### Calculated maximum atomic spin moment and maximum gap near the Fermi level of point defects in crystals that contain oxygen

The table lists maximum atomic spin moment and maximum gap near the Fermi level for 11 point defects in crystals that contain oxygen, all calculated with r2SCAN in VASP.

```
crystal,crystal structure,defect,max. spin moment of an atom (μB),max. gap near the Fermi level (eV)
HfO2,P4_2/mnm,"Hf vacancy, cell of 23 atoms",0.67,3.77
Sr4SnO6,R-3c,"Ga-doped, cell of 44 atoms",0.12,3.63
Al2SiO5,P-1,"Pb-doped, cell of 32 atoms",0.30,3.33
La2Si2O7,P2_1/m,25% Bi,0.27,2.65
YNbO4,P2/c,"Y vacancy, cell of 23 atoms",0.49,2.44
Mg2ZnO3,P-3m1,4.17% N,0.46,1.66
SrAu2O4,I4_1/a,"Rb-doped, cell of 28 atoms",0.07,1.60
SnPb3O6,R-3,16.7% In,0.11,1.18
Ta2NiO6,P4_2/mnm,"Cu-doped, cell of 36 atoms",1.68,0.93
WO3,P6/mmm,16.7% Hf,0.15,0.71
In2Ge2O7,Fd-3m,"P-doped, cell of 44 atoms",0.23,0.27
```

At the top of the range, the Hf vacancy in HfO2 reaches a maximum gap near the Fermi level of 3.77 eV. At the bottom stands P-doped In2Ge2O7 with 0.27 eV. Across the table, the maximum gap near the Fermi level and the maximum atomic spin moment vary without a clear connection.